We calculated the mean nearest-neighbour distance, density of states near the Fermi level and formation energy of 14 crystals that contain gold with AM05, using SIESTA, and collected the results in the table. The mean atomic mass is not a calculated result. It follows directly from the formula.

```
crystal             mean nearest-neighbour distance (Å)  mean atomic mass (u)  DOS within 0.2 eV of the Fermi level (states/eV per atom)  formation energy (eV/atom)
HfAu (CsCl type)                                  2.903                187.73                                                        1.2                     -0.4420
AuSbAsI (R3m)                                     2.854                130.14                                                        0.6                      0.1012
YCdAu2 (Heusler)                                  2.959                148.81                                                        0.5                     -0.6928
Au3SnSb2 (Cmmm)                                   2.819                158.86                                                        0.5                      0.0970
Al2Au2C3 (R3m)                                    2.011                 69.13                                                        0.4                      0.9106
YTlAu2 (Heusler)                                  3.008                171.81                                                        0.4                     -0.5700
AuPb2 (I4/mcm)                                    3.026                203.79                                                        0.4                     -0.0617
Cd2Au (I4/mcm)                                    2.823                140.60                                                        0.3                     -0.0999
MgAu3 (Cu3Au type)                                2.896                153.80                                                        0.3                     -0.3875
LiCdAu6 (P4/mmm)                                  2.839                162.65                                                        0.3                     -0.2232
Li2Au (I4/mcm)                                    2.677                 70.28                                                        0.3                     -0.3483
AgAu3 (P-3m1)                                     2.868                174.69                                                        0.3                     -0.0227
Ag2Au3Sn (C2/m)                                   2.837                154.23                                                        0.2                     -0.0538
GaAuTeSe (R3m)                                    2.526                118.32                                                        0.2                     -0.1057
```

Where the mean atomic mass is higher, the mean nearest-neighbour distance is usually larger too. One pair that goes against it is Au3SnSb2 (mean atomic mass 158.86 u, mean nearest-neighbour distance 2.819 Å) and AuSbAsI (mean atomic mass 130.14 u, mean nearest-neighbour distance 2.854 Å). Au3SnSb2 has the higher mean atomic mass, yet its mean nearest-neighbour distance is smaller. Al2Au2C3 and Li2Au have nearly the same mean atomic mass (69.13 u and 70.28 u), but their mean nearest-neighbour distance differs clearly: 2.011 Å against 2.677 Å. AuPb2 has the largest mean nearest-neighbour distance, 3.026 Å, and Al2Au2C3 the smallest, 2.011 Å.